### Calculated elastic constant C33 and bulk modulus for crystals of space group P6/mmm

Below are elastic constant C33 and bulk modulus of 16 crystals of space group P6/mmm. All values were calculated with MACE-MPA-0 using MACE.

| crystal | C33 (GPa) | bulk modulus (GPa) |
|---|---|---|
| WB2 | 419.3 | 259.3 |
| AlB2 | 363.7 | 245.7 |
| LaDyRu6B4 | 351.9 | 182.1 |
| ScPt5 | 337.1 | 190.5 |
| LaNi3B2 | 317.9 | 178.6 |
| Y3ScB8 | 309.9 | 167.2 |
| YMn6Si4Ge2 | 308.6 | 118.8 |
| MnCoGe2 | 279.3 | 132.8 |
| MnIrGe2 | 241.3 | 135.7 |
| ScZn5 | 180.1 | 79.7 |
| LaAl3Pd2 | 167.8 | 91.6 |
| ThNi2 | 132.5 | 108.9 |
| ThCu2 | 131.7 | 101.3 |
| LaGa2 | 101.7 | 62.7 |
| TlSb2 | 72.4 | 43.9 |
| BaLi5 | 19.5 | 11.6 |

The elastic constant C33 ranges from 19.5 GPa for BaLi5 to 419.3 GPa for WB2. As a rule, the entries with higher elastic constants C33 also show higher bulk moduli.

Compare YMn6Si4Ge2 with MnIrGe2: elastic constant C33 308.6 GPa and 241.3 GPa, bulk modulus 118.8 GPa and 135.7 GPa. Here the higher elastic constant C33 comes with the lower bulk modulus. The 5 crystals that contain boron have a mean elastic constant C33 of 352.5 GPa, the others one of 179.3 GPa.